The table below covers 16 crystals that contain nitrogen. For each one it gives the minimum direct gap and mean nearest-neighbour distance as I computed them with mBEEF in VASP.

```
crystal    structure  minimum direct gap (eV)  mean nearest-neighbour distance (Å)
AlIn3N4        P-43m                     0.89                               2.0081
ScAlIn2N4       P2/m                     1.82                               2.1898
KN3             R-3m                     4.62                               1.6000
YScIn2N4        P2/m                     2.52                               2.3203
ScIn3N4        P-43m                     1.43                               2.1357
LuScIn2N4       P2/m                     2.45                               2.3063
Al2GaP2N        Imm2                     1.21                               2.1633
Al4SeCN2       I-42m                     1.01                               1.9906
LiN3            C2/m                     4.67                               1.4345
ScGaIn2N4        R3m                     1.61                               2.2423
ScAlIn2N4        R3m                     2.07                               2.2142
YScIn2N4         R3m                     1.78                               2.3265
Ca2AuN           R3m                     0.95                               2.6281
InBN2          P-4m2                     1.14                               1.7803
Ba2AuN           R3m                     1.14                               2.9404
GaIn3N4        P-43m                     0.27                               2.0468
```

Of all the entries, Ba2AuN comes out with the largest mean nearest-neighbour distance (2.9404 Å), while the smallest mean nearest-neighbour distance belongs to LiN3 (1.4345 Å). The minimum direct gap tells you little about the mean nearest-neighbour distance in this table. I don't see a consistent pattern.